The following 6 crystals of four elements are shown with band gap and bulk modulus. The calculations used PBE and were run in VASP 6.6.1. The mean atomic mass was not calculated with the other values. It is taken from the formula.

```
crystal,structure,mean atomic mass (u),band gap (eV),bulk modulus (GPa)
Al2GaInN4,P-4m2,36.82,1.62,167.9
YPbPSe,P4/mmm,101.51,0.00,65.6
Cs2TaNbO6,Pmm2,63.57,1.88,64.7
HgSnPN,P3m1,91.07,0.00,64.0
Al2Ga2SbAs3,Pm,67.49,0.22,59.9
ZnCdHg2Te4,I-42m,136.17,0.00,36.4
```

In general, the higher the mean atomic mass, the smaller the band gap. Cs2TaNbO6 and Al2GaInN4 go against this. The mean atomic mass of Cs2TaNbO6 is higher, 63.57 u against 36.82 u. Yet its band gap is larger, 1.88 eV against 1.62 eV.